# Calculated degree of spin polarisation near the Fermi level and net spin moment per atom of crystals that contain chromium

The table below lists the degree of spin polarisation near the Fermi level and net spin moment per atom of 7 crystals that contain chromium, calculated with PBEsol in the unnamed code.

| crystal | degree of spin polarisation (%) | net moment per atom (μB) |
|---|---|---|
| MnCrBi2 (Pnnm) | 21.52 | 1.53 |
| Cr5Fe (Cmmm) | 41.05 | 0.29 |
| VCr2As2I2 (C2/m) | 45.45 | 1.26 |
| ThCrSe3 (Cmcm) | 58.17 | 0.68 |
| CrFeGe (P-62m) | 66.23 | 0.92 |
| Sr2TiCrO6 (P4/mmm) | 95.87 | 0.20 |
| VCrO3 (R3c) | 99.99 | 0.20 |

The highest degree of spin polarisation near the Fermi level in the table belongs to VCrO3, at 99.99 %. The lowest belongs to MnCrBi2, at 21.52 %. On the whole, the net spin moment per atom is smaller where the degree of spin polarisation near the Fermi level is higher, though the tendency is not strict. CrFeGe and Cr5Fe run against this tendency. CrFeGe has the higher degree of spin polarisation near the Fermi level of the two (66.23 % against 41.05 %), yet its net spin moment per atom is larger (0.92 μB against 0.29 μB).